# Calculated effective electron mass and mean nearest-neighbour distance of crystals that contain caesium

Calculations with PBE in GPAW 26.7.0 give the effective electron mass and mean nearest-neighbour distance of the 13 crystals that contain caesium listed below.

| crystal | electron mass (mₑ) | mean nearest-neighbour distance (Å) |
|---|---|---|
| Cs3KAg2BiSb (Pm) | 0.218 | 3.31 |
| CsPbBr3 (cubic perovskite) | 0.223 | 3.25 |
| CsRbPb2Br6 (P4/mmm) | 0.225 | 3.23 |
| Cs4HBr2F (Cmmm) | 0.765 | 3.17 |
| Cs3As2I9 (P-3m1) | 0.290 | 3.12 |
| CsKF2 (R-3m) | 0.466 | 2.84 |
| Cs2Au2I3Cl3 (Fmm2) | 0.401 | 2.79 |
| CsAu3S2 (P-3m1) | 0.424 | 2.62 |
| CsLiAu2S2 (C2/m) | 0.393 | 2.57 |
| CsCuF2 (R-3m) | 0.527 | 2.53 |
| CsAgO (I4/mmm) | 0.472 | 2.39 |
| Cs2NaAgF6 (I4/mmm) | 3.365 | 2.28 |
| CsRbCl2O6 (R3m) | 1.777 | 1.85 |

- Crystals with a larger effective electron mass mostly have a smaller mean nearest-neighbour distance.
- The tendency does not hold for Cs4HBr2F and CsLiAu2S2. The effective electron mass of Cs4HBr2F is larger (0.765 mₑ against 0.393 mₑ), but its mean nearest-neighbour distance is larger (3.17 Å against 2.57 Å).
- Among the 3 crystals that contain silver, the mean effective electron mass is 1.352 mₑ. The other crystals give a mean of 0.549 mₑ.